Data set: electron affinity and minimum direct gap of films with (11-20) faces that contain oxygen

This data set lists the electron affinity and minimum direct gap of 9 films with (11-20) faces that contain oxygen. All values were calculated with LDA in CP2K 2026.2. All structures were relaxed with PBEsol in an earlier step, and were not relaxed again for these calculations.

\begin{tabular}{lrrrr}
\hline
crystal & crystal structure & film & electron affinity (eV) & minimum direct gap (eV) \\
\hline
AlInO3(11-20) & R3c & 7.7 Å & 5.25 & 1.7 \\
GaInCu2O4(11-20) & P-3m1 & 7.8 Å & 4.79 & 0.2 \\
InCuO2(11-20) & P6\_3/mmc & 5.0 Å & 4.74 & 0.3 \\
MgZn3O4(11-20) & R3m & 8.1 Å & 4.55 & 1.5 \\
Sc2SeSO(11-20) & P6\_3mc & 3.6 Å & 4.22 & 1.8 \\
AlAgO2(11-20) & R-3m & 8.6 Å & 4.11 & 1.4 \\
ScAlO3(11-20) & R3c & 7.6 Å & 3.28 & 3.6 \\
MgO(11-20) & wurtzite & 5.0 Å & 2.99 & 2.5 \\
YScO3(11-20) & R3c & 11.1 Å & 2.65 & 3.6 \\
\hline
\end{tabular}

Taking only the 3 crystals that contain scandium, the mean minimum direct gap comes to 3.0 eV. The other crystals give a mean of 1.3 eV. On the whole, minimum direct gap and electron affinity move in opposite directions: where the minimum direct gap is larger, the electron affinity tends to be smaller. One counter-example is AlInO3(11-20), whose minimum direct gap of 1.7 eV is larger than the 0.3 eV of InCuO2(11-20). Even so, its electron affinity is larger, at 5.25 eV compared with 4.74 eV.